### Crystals that contain oxygen compared by maximum zone-centre phonon frequency without LO shift and formation energy

For 11 crystals that contain oxygen we tabulate the maximum zone-centre phonon frequency without LO shift and formation energy. These are computed results, obtained with MACE-MPA-0 using MACE.

```
crystal	structure	max. phonon at Γ, no LO shift (cm⁻¹)	formation energy (eV/atom)
Mg3CdO4	C2/m	528.25	-2.36
LaSc2TiO6	I-42m	797.61	-3.24
CaZrO3	I4/mcm	791.13	-3.34
BaSrHfPbO6	P4_2/mmc	735.60	-2.66
Ba2ZrNbO6	Fm-3m	642.11	-3.13
BaNb2PbO6	P4/mmm	441.46	-2.50
Li3AlGa2O6	P-31m	630.16	-2.27
La2AlRuO6	P4/mmm	735.03	-2.78
LuCuO2	R-3m	624.47	-2.60
KScNb2O6	P4/mmm	706.72	-2.54
Ba2ZnHgO4	P2	570.68	-1.84
```

- The maximum zone-centre phonon frequency without LO shift ranges from 441.46 cm⁻¹ for BaNb2PbO6 up to 797.61 cm⁻¹ for LaSc2TiO6.
- As a general trend, a crystal with a higher maximum zone-centre phonon frequency without LO shift tends to have a lower formation energy.
- Compare BaSrHfPbO6 with Ba2ZrNbO6. The maximum zone-centre phonon frequency without LO shift is 735.60 cm⁻¹ for BaSrHfPbO6 and 642.11 cm⁻¹ for Ba2ZrNbO6, so BaSrHfPbO6 has the higher maximum zone-centre phonon frequency without LO shift, but its formation energy is higher: -2.66 eV/atom against -3.13 eV/atom.
- The tendency fails too for Li3AlGa2O6 relative to BaNb2PbO6. The maximum zone-centre phonon frequency without LO shift of Li3AlGa2O6 is higher (630.16 cm⁻¹ and 441.46 cm⁻¹ respectively), but its formation energy is higher (-2.27 eV/atom and -2.50 eV/atom respectively).